Calculated values of maximum shift of a host atom and maximum gap near the Fermi level for a set of point defects in crystals that contain silicon

Each row below is one of 10 point defects in crystals that contain silicon, with its maximum shift of a host atom and maximum gap near the Fermi level as calculated by Quantum ESPRESSO 7.5 using PBE.

```
crystal     crystal structure                                                                       defect  max. shift of a host atom (Å)  max. gap near the Fermi level (eV)
SiC                    P6_3mc                                    C vacancy (site 1 of 3), cell of 47 atoms                            0.1                               0.833
Si5GeN8                  R-3m                            Ge-on-Si antisite (6-fold site), cell of 28 atoms                            0.1                               2.184
Ge2SiN4                P2_1/m                            Si-on-Ge antisite (site 2 of 2), cell of 28 atoms                            0.1                               2.713
SiSn3O8                  Cmmm                                   O vacancy (next to 3 Sn), cell of 23 atoms                            0.2                               1.323
Si3Sn                     R3m                  Sn-on-Si antisite (next to 3 Si and 1 Sn), cell of 28 atoms                            0.2                               0.234
Si2GeSn3N8                 Pm                            Ge-on-Sn antisite (site 3 of 3), cell of 28 atoms                            0.2                               1.122
SiGe5N8                    Pm                                   Ge vacancy (site 2 of 5), cell of 27 atoms                            0.2                               1.364
MgSiO3                    R32                                          Mg-on-Si antisite, cell of 40 atoms                            0.2                               5.079
HfSiC2                    R3m  C interstitial, +2.25% biaxial strain in the (0001) plane, cell of 29 atoms                            0.5                               0.276
TiSiO4                     P2                                   Ti vacancy (site 2 of 3), cell of 35 atoms                            1.1                               1.698
```

The maximum gap near the Fermi level spans from 0.234 eV for the Sn-on-Si antisite in Si3Sn up to 5.079 eV for the Mg-on-Si antisite in MgSiO3. In this table, maximum gap near the Fermi level and maximum shift of a host atom do not appear to be related in any clear way. Grouping the rows helps here: the crystals that contain oxygen, 3 in all, have a mean maximum gap near the Fermi level of 2.700 eV, and the others have a mean of 1.247 eV.